Computed surface energy and mean nearest-neighbour distance of films with (110) faces

Let's start with the table. It holds the surface energy and mean nearest-neighbour distance of 10 films with (110) faces, all computed with rigid-ion Morse in LAMMPS.

```json
[
  {"crystal": "SrO(110)", "crystal structure": "rock salt", "film": "7.2 Å", "surface energy (J/m²)": 1.1, "mean nearest-neighbour distance (Å)": 2.5144},
  {"crystal": "MnNiO2(110)", "crystal structure": "P4/mmm", "film": "4.4 Å", "surface energy (J/m²)": 1.0, "mean nearest-neighbour distance (Å)": 2.1034},
  {"crystal": "Mg3ZnO4(110)", "crystal structure": "P4/mmm", "film": "4.2 Å", "surface energy (J/m²)": 1.1, "mean nearest-neighbour distance (Å)": 2.0921},
  {"crystal": "MgO(110)", "crystal structure": "rock salt", "film": "7.5 Å", "surface energy (J/m²)": 2.0, "mean nearest-neighbour distance (Å)": 2.0598},
  {"crystal": "ZnO(110)", "crystal structure": "zinc blende", "film": "8.2 Å", "surface energy (J/m²)": 1.3, "mean nearest-neighbour distance (Å)": 1.9242},
  {"crystal": "TiO2(110)", "crystal structure": "rutile", "film": "12.9 Å", "surface energy (J/m²)": 1.7, "mean nearest-neighbour distance (Å)": 1.8967},
  {"crystal": "GeO2(110)", "crystal structure": "rutile", "film": "15.7 Å", "surface energy (J/m²)": 1.9, "mean nearest-neighbour distance (Å)": 1.8469},
  {"crystal": "GeSnO4(110)", "crystal structure": "I4_1md", "film": "4.7 Å", "surface energy (J/m²)": 2.0, "mean nearest-neighbour distance (Å)": 1.8072},
  {"crystal": "SnSiO4(110)", "crystal structure": "I4_1/amd", "film": "4.6 Å", "surface energy (J/m²)": 2.1, "mean nearest-neighbour distance (Å)": 1.7021},
  {"crystal": "ZrSiO4(110)", "crystal structure": "I4_1/amd", "film": "9.4 Å", "surface energy (J/m²)": 2.3, "mean nearest-neighbour distance (Å)": 1.6918}
]
```

In general, a larger mean nearest-neighbour distance comes with a lower surface energy in this table, with some exceptions. MgO(110) and TiO2(110) go against the trend. MgO(110) has the larger mean nearest-neighbour distance of the two (2.0598 Å versus 1.8967 Å), but its surface energy of 2.0 J/m² is higher than the 1.7 J/m² we get for TiO2(110). Mg3ZnO4(110) and MgO(110) have nearly the same mean nearest-neighbour distance, 2.0921 Å and 2.0598 Å, but their surface energy differs clearly: 1.1 J/m² against 2.0 J/m².